Calculated transverse speed of sound, volume per atom and Poisson's ratio for crystals that contain zinc

I ran SevenNet-0 calculations in SevenNet for 11 crystals that contain zinc and collected their transverse speed of sound, volume per atom and Poisson's ratio in the table below. The column with the mean atomic mass comes from the formula alone.

| crystal | mean atomic mass (u) | transverse speed of sound (km/s) | volume per atom (Å³) | Poisson's ratio |
|---|---|---|---|---|
| MgZnSi2O6 (I222) | 24 | 3.373 | 14.413 | 0.38 |
| Mg4Zn2CoNiF16 (P-1) | 27 | 3.060 | 11.662 | 0.31 |
| Mg4ZnNi3O8 (P-6m2) | 29 | 2.926 | 11.456 | 0.36 |
| Mg3ZnS2O2 (Cmmm) | 29 | 4.113 | 14.090 | 0.25 |
| CsKZnS2O6 (R3m) | 36 | 2.193 | 16.024 | 0.29 |
| Zn4SO3 (P-43m) | 43 | 2.570 | 14.115 | 0.36 |
| Zn2SO (P-4m2) | 45 | 2.572 | 15.918 | 0.34 |
| MgZnSn4O10 (Amm2) | 45 | 2.956 | 13.590 | 0.34 |
| ZnIn4CdO8 (F-43m) | 55 | 2.550 | 13.899 | 0.35 |
| MgZnSe2 (P3m1) | 62 | 2.138 | 25.315 | 0.33 |
| Zn3TeS2 (P3m1) | 65 | 2.087 | 23.172 | 0.35 |

No crystal in the table exceeds Mg3ZnS2O2 in transverse speed of sound (4.113 km/s), and none falls below Zn3TeS2 (2.087 km/s). The data show an inverse link between transverse speed of sound and mean atomic mass, although some crystals may not follow it. One exception is Zn2SO: its transverse speed of sound is higher than that of CsKZnS2O6 (2.572 km/s against 2.193 km/s), yet its mean atomic mass is higher (45 u against 36 u). Crystals that contain magnesium (6 of them) average 3.094 km/s in transverse speed of sound, while the remaining ones average 2.394 km/s.